**Table of computed mean nearest-neighbour distance, density of states near the Fermi level and density for crystals of space group P4/mmm**

For 10 crystals of space group P4/mmm, the mean nearest-neighbour distance, density of states near the Fermi level and density given here were obtained from calculations with PBE, performed in Quantum ESPRESSO 7.5. The mean atomic mass requires no calculation of the crystal, since it is fixed by the chemical formula. Calculations of this kind do not establish whether all of these crystals can be synthesized, and some of them exist only as theoretical structures.

| crystal | mean nearest-neighbour distance (Å) | DOS within 0.2 eV of the Fermi level (states/eV per atom) | mean atomic mass (u) | density (g/cm³) |
|---|---|---|---|---|
| Ca2VCoO6 | 2.01 | 0.4 | 28.60 | 4.415 |
| SrFeCO2 | 2.08 | 0.3 | 37.49 | 5.208 |
| La2VRuO6 | 2.11 | 0.5 | 52.58 | 7.107 |
| LaY4Mg5 | 3.30 | 1.2 | 61.61 | 3.633 |
| Sr2HfTaO6 | 2.21 | 0.2 | 63.07 | 7.583 |
| Ti4Co5Pt | 2.50 | 1.0 | 68.12 | 8.647 |
| TaAl2Ru3 | 2.64 | 0.4 | 89.69 | 10.321 |
| RuMo | 2.75 | 1.1 | 98.51 | 11.044 |
| Y6SnPb | 3.41 | 1.5 | 107.42 | 6.230 |
| La2ZnAg | 3.27 | 1.1 | 112.77 | 6.842 |

The highest density of states near the Fermi level in the table belongs to Y6SnPb, with 1.5 states/eV per atom. The lowest density of states near the Fermi level is that of Sr2HfTaO6, with 0.2 states/eV per atom. The table shows a tendency for the mean nearest-neighbour distance to increase along with the density of states near the Fermi level, such that crystals with a higher density of states near the Fermi level mostly have a larger mean nearest-neighbour distance. A counterexample is provided by Ca2VCoO6 and Sr2HfTaO6. With a density of states near the Fermi level of 0.4 states/eV per atom, Ca2VCoO6 exceeds the 0.2 states/eV per atom of Sr2HfTaO6 in this respect, yet its mean nearest-neighbour distance is smaller: 2.01 Å, as opposed to 2.21 Å for Sr2HfTaO6. Among the crystals in the table, 4 contain oxygen. Their mean density of states near the Fermi level is 0.3 states/eV per atom, compared with 1.1 states/eV per atom for the remainder.